## Computed maximum atomic spin moment, degree of spin polarisation near the Fermi level and density of states near the Fermi level for crystals that contain nickel

We calculated the maximum atomic spin moment, degree of spin polarisation near the Fermi level and density of states near the Fermi level of 10 crystals that contain nickel with WC in FLEUR MaX-R8.1, and the results are listed below. The crystal structures had been relaxed beforehand with PBEsol.

| crystal | structure | max. spin moment of an atom (μB) | degree of spin polarisation (%) | DOS within 0.2 eV of the Fermi level (states/eV per atom) |
|---|---|---|---|---|
| FeCo4Ni3 | P-4m2 | 2.691 | 63.5 | 0.84 |
| NiHgF3 | cubic perovskite | 1.712 | 4.5 | 0.48 |
| Al2CoNi | P2/m | 0.589 | 30.6 | 0.72 |
| Fe4Co3Ni | Cmmm | 2.689 | 70.6 | 1.00 |
| Fe2CoNiB4 | Pm | 0.677 | 54.5 | 0.49 |
| CoNiW2Si2 | R-3m | 0.875 | 14.7 | 0.50 |
| MnGaNi2 | Heusler | 3.197 | 31.0 | 0.68 |
| CoNiSi | half-Heusler | 1.014 | 60.1 | 1.46 |
| LaMn2Ni3 | P6/mmm | 2.941 | 11.8 | 0.82 |
| FeNiPt | Imm2 | 2.816 | 32.9 | 0.87 |

- On the whole, crystals with a higher degree of spin polarisation near the Fermi level also have a higher density of states near the Fermi level, though not every pair follows this.
- Fe2CoNiB4 goes against this: its degree of spin polarisation near the Fermi level is higher than that of LaMn2Ni3 (54.5 % against 11.8 %), yet its density of states near the Fermi level is lower (0.49 states/eV per atom against 0.82 states/eV per atom).
- The degree of spin polarisation near the Fermi level ranges from 4.5 % for NiHgF3 up to 70.6 % for Fe4Co3Ni.
- The mean degree of spin polarisation near the Fermi level is 55.4 % among the 4 crystals that contain iron, compared with 25.4 % among the rest.